Computed surface energy, ionisation energy, band gap and electron affinity for films with (11-20) faces that contain sulfur

For each of 8 films with (11-20) faces that contain sulfur, the table gives the surface energy, ionisation energy, band gap and electron affinity, computed with LDA using the GPAW 26.7.0 code.

| crystal | crystal structure | film | surface energy (J/m²) | ionisation energy (eV) | band gap (eV) | electron affinity (eV) |
|---|---|---|---|---|---|---|
| Hg2TeS(11-20) | R3m | 4.3 Å | 0.2 | 5.4 | 1.24 | 4.138 |
| CdHgTeS(11-20) | P3m1 | 4.3 Å | 0.2 | 5.7 | 1.81 | 3.910 |
| Cd2TeS(11-20) | P3m1 | 4.3 Å | 0.3 | 5.9 | 2.22 | 3.729 |
| CdHgSeS(11-20) | R3m | 8.4 Å | 0.4 | 5.8 | 0.99 | 4.780 |
| Pb2SeS(11-20) | R3m | 8.4 Å | 0.4 | 4.8 | 1.01 | 3.821 |
| In2SiS(11-20) | R3m | 6.4 Å | 0.6 | 5.1 | 0.27 | 4.843 |
| NaAlSeS(11-20) | R3m | 9.0 Å | 0.6 | 5.0 | 1.79 | 3.211 |
| NaLuS2(11-20) | R-3m | 3.8 Å | 0.8 | 5.9 | 2.94 | 2.999 |

On the whole, crystals with a larger electron affinity have a smaller band gap, though the rule is not strict. The trend is not without exceptions. The electron affinity of Hg2TeS(11-20) is larger than that of Pb2SeS(11-20), 4.138 eV compared with 3.821 eV, but the band gap of Hg2TeS(11-20) is larger: 1.24 eV against 1.01 eV. For band gap, NaLuS2(11-20) sits at the upper end of the table with 2.94 eV and In2SiS(11-20) at the lower end with 0.27 eV.